## Crystals of space group R3m that contain tin: densities

For 17 crystals of space group R3m that contain tin, GFN1-xTB calculations in tblite yield the densities shown in the table. We take the mean atomic mass from the formula. It is not a calculation result.

| crystal | density (g/cm³) | mean atomic mass (u) |
|---|---|---|
| Si6Sn | 2.9 | 41.03 |
| Si12SnPbC2 | 3.5 | 42.93 |
| TiSi8SnC10 | 3.7 | 25.57 |
| Si6Ge2SnC5 | 3.9 | 35.18 |
| Si5Sn3 | 4.0 | 62.07 |
| Si4GeSn2 | 4.1 | 60.34 |
| Si9GeSn6 | 4.1 | 64.85 |
| Si9Sn7 | 4.2 | 67.73 |
| Si3Ge5Sn2 | 4.5 | 68.48 |
| Si2GeSn2 | 4.6 | 73.24 |
| Si2Sn3 | 4.8 | 82.46 |
| Si3Ge3Sn4 | 4.8 | 77.70 |
| Si2Ge3Sn2C | 5.0 | 65.44 |
| SiGe6Sn3 | 5.2 | 82.00 |
| SiGeSn3 | 5.2 | 91.37 |
| SiSn9 | 5.5 | 109.65 |
| Ge5Sn2Pb | 5.9 | 100.97 |

The density ranges from 2.9 g/cm³ for Si6Sn up to 5.9 g/cm³ for Ge5Sn2Pb. A higher density usually goes with a higher mean atomic mass in this set.

One exception is Si2Ge3Sn2C compared with Si2GeSn2. Its density is higher (5.0 g/cm³ against 4.6 g/cm³), while its mean atomic mass is lower (65.44 u against 73.24 u). Although Si2GeSn2 has heavier atoms than Si2Ge3Sn2C, it has the lower density. The volume per atom explains this fully: 26.62 Å³ for Si2GeSn2 against 21.90 Å³ for Si2Ge3Sn2C. Density equals mean atomic mass over volume per atom, so the larger volume outweighs the heavier atoms.